Below are 7 point defects in crystals that contain arsenic with their change in volume per atom and distance to the site's neighbours, as calculated using CP2K with PBE+D4.

| crystal | crystal structure | defect | change in volume (%) | mean distance to neighbours (Å) |
|---|---|---|---|---|
| InAs | I-4m2 | 25% S, −1% biaxial strain in the (001) plane | 1.19 | 2.6561 |
| Mg2AsH | P4/mmm | Se-doped, cell of 32 atoms | 0.67 | 2.8559 |
| Al4Ga2Sb3As3 | Cm | 11.1% Se | -0.60 | 2.5697 |
| Al2In3As5 | Cm | P-doped, cell of 30 atoms | -0.78 | 2.5156 |
| Al4BSbAs4 | Cm | 25% Zn | -1.33 | 2.4574 |
| Ga2In2SbAs3 | Pm | Zn-doped, cell of 32 atoms | -1.87 | 2.5157 |
| Ga2InAsP2 | P3m1 | N-doped, cell of 24 atoms | -3.82 | 2.1058 |

At the top of the change in volume per atom range sits InAs with 25% S with 1.19 %. At the bottom is N-doped Ga2InAsP2 with -3.82 %. Where change in volume per atom is larger, distance to the site's neighbours is usually larger too. One exception: InAs with 25% S has the larger change in volume per atom (1.19 % against 0.67 % for Se-doped Mg2AsH), yet its distance to the site's neighbours (2.6561 Å) is smaller than that of Se-doped Mg2AsH (2.8559 Å). Splitting the table, the 3 crystals that contain gallium average -2.10 % in change in volume per atom, while the remaining ones average -0.06 %.